Each of the 13 crystals that contain arsenic in the table was calculated with r2SCAN in VASP, and the columns give the resulting volume per atom and effective hole mass.

| crystal | structure | volume per atom (Å³) | hole mass (mₑ) |
|---|---|---|---|
| Al2BAs3 | P3m1 | 19.87 | 0.24 |
| Ga3SbAsP | Imm2 | 23.78 | 0.12 |
| Mg2As2O7 | C2/m | 11.80 | 1.39 |
| TlAsF6 | R-3 | 14.90 | 3.26 |
| Al2GaSbAs2 | P3m1 | 25.01 | 0.18 |
| Al2Ga3Sb4As | Imm2 | 27.80 | 0.12 |
| B3AsP2 | Cm | 12.29 | 0.32 |
| Ga4SbAs3 | Pmm2 | 24.19 | 0.09 |
| B3AsO6 | C2 | 10.72 | 3.32 |
| Al4Cu2AsPSe4 | C222 | 21.60 | 0.50 |
| AlGa4Sb2As3 | Cm | 25.12 | 0.11 |
| Ga2In2AsP3 | R3m | 23.59 | 0.18 |
| B6As | R-3m | 9.24 | 0.59 |

Of all entries, Al2Ga3Sb4As has the largest volume per atom, 27.80 Å³, and B6As the smallest, 9.24 Å³. Crystals with a larger volume per atom mostly have a smaller effective hole mass, though not without exception. The tendency does not hold for Al2Ga3Sb4As and Ga4SbAs3. With 27.80 Å³ against 24.19 Å³, Al2Ga3Sb4As leads in volume per atom, while its effective hole mass of 0.12 mₑ is larger than the 0.09 mₑ of Ga4SbAs3. A mean volume per atom of 24.91 Å³ holds for the 6 crystals that contain gallium, and a mean of 14.35 Å³ for all others.